Poisson's ratio, longitudinal speed of sound and band gap of crystals that contain arsenic

Calculated Poisson's ratio, longitudinal speed of sound and band gap are tabulated for 11 crystals that contain arsenic. Calculations were done with PBE+D3 in SIESTA 5.4.2.

<table>
<tr><th>crystal</th><th>structure</th><th>Poisson's ratio</th><th>longitudinal speed of sound (km/s)</th><th>band gap (eV)</th></tr>
<tr><td>Al3As2P</td><td>Imm2</td><td>0.2620</td><td>6.4</td><td>1.474</td></tr>
<tr><td>K4ZnAsP</td><td>R3m</td><td>0.3111</td><td>3.5</td><td>0.889</td></tr>
<tr><td>Li4AsH</td><td>I4_1/a</td><td>0.3234</td><td>5.0</td><td>0.847</td></tr>
<tr><td>Ga4AsP3</td><td>P-43m</td><td>0.2381</td><td>5.8</td><td>1.298</td></tr>
<tr><td>Ga3SbAs2</td><td>I-4m2</td><td>0.2435</td><td>4.5</td><td>0.000</td></tr>
<tr><td>Ga2AsP</td><td>P-4m2</td><td>0.2398</td><td>5.3</td><td>0.967</td></tr>
<tr><td>AlAs</td><td>zinc blende</td><td>0.2594</td><td>5.9</td><td>1.559</td></tr>
<tr><td>ZnSnAs2</td><td>I-42d</td><td>0.2743</td><td>4.4</td><td>0.000</td></tr>
<tr><td>AlGaSbAs</td><td>P3m1</td><td>0.2563</td><td>4.8</td><td>0.280</td></tr>
<tr><td>Ga4As3P</td><td>P-43m</td><td>0.2458</td><td>5.2</td><td>0.644</td></tr>
<tr><td>InAs</td><td>zinc blende</td><td>0.2873</td><td>3.9</td><td>0.000</td></tr>
</table>

A higher longitudinal speed of sound mostly goes with a larger band gap here. The trend is not followed by Ga3SbAs2 and K4ZnAsP. The longitudinal speed of sound of Ga3SbAs2 is higher (4.5 km/s, against 3.5 km/s for K4ZnAsP), while the band gap of Ga3SbAs2, at 0.000 eV, is smaller than the 0.889 eV of K4ZnAsP. The mean band gap is 1.054 eV for the 5 crystals that contain phosphorus and 0.448 eV for all others.